A table of net spin moment per atom and formation energy for crystals of space group Pm

The net spin moment per atom and formation energy given below for 8 crystals of space group Pm come from calculations with PBEsol in GPAW. Unlike the other columns, the mean atomic mass comes straight from the chemical formula and was not calculated.

| crystal | net moment per atom (μB) | formation energy (eV/atom) | mean atomic mass (u) |
|---|---|---|---|
| MnW3B8 | 0.063 | -0.3594 | 57.74 |
| VNi2Pd3Si2Ge | 0.161 | -0.4663 | 68.49 |
| VCo8Si2Ge | 0.187 | -0.3616 | 54.27 |
| Co3Pd3Si2Ge | 0.222 | -0.4091 | 69.43 |
| Fe3NiB4 | 0.285 | -0.4113 | 33.68 |
| Co2Pd3Pt2Si | 0.552 | -0.1363 | 106.92 |
| Fe3Pt5 | 1.253 | -0.0947 | 142.87 |
| Fe3Ni5 | 1.329 | -0.0015 | 57.62 |

At one end of the range sits Fe3Ni5, whose formation energy is -0.0015 eV/atom, and at the other end sits VNi2Pd3Si2Ge, with -0.4663 eV/atom. The formation energy tends to follow the net spin moment per atom, being higher for most crystals whose net spin moment per atom is larger.

A counterexample is Fe3NiB4, whose net spin moment per atom (0.285 μB) is larger than that of MnW3B8 (0.063 μB) but whose formation energy (-0.4113 eV/atom) is lower than the value for MnW3B8 (-0.3594 eV/atom). The mean formation energy is -0.4123 eV/atom among the 3 crystals that contain germanium and -0.2006 eV/atom among those that do not.